In this table you will find 6 crystals of space group R-3m that contain nitrogen. I computed their mean nearest-neighbour distance, lattice parameter c, density of states near the Fermi level and density with SCAN, running VASP.

```
crystal   mean nearest-neighbour distance (Å)   c (Å)  DOS within 0.2 eV of the Fermi level (states/eV per atom)  density (g/cm³)
Ti5C2N3                                  2.13  37.003                                                      0.318              5.2
Zr2Mo3N5                                 2.19  37.534                                                      0.497              8.3
Zr3Mo2N5                                 2.23  37.923                                                      0.480              7.9
Hf5C2N3                                  2.26  39.306                                                      0.207             13.6
Zr2Hf3N5                                 2.24  39.359                                                      0.316             11.3
Zr5C2N3                                  2.30  40.093                                                      0.236              7.0
```

Where the mean nearest-neighbour distance is larger, the density of states near the Fermi level is mostly lower. Not every pair fits. For Zr2Mo3N5 and Ti5C2N3 the mean nearest-neighbour distance is 2.19 Å and 2.13 Å, the density of states near the Fermi level 0.497 states/eV per atom and 0.318 states/eV per atom, so Zr2Mo3N5 has the higher density of states near the Fermi level in spite of its larger mean nearest-neighbour distance. Of the crystals in the table, 3 contain carbon. Their mean density of states near the Fermi level is 0.254 states/eV per atom, against 0.431 states/eV per atom for the remaining ones.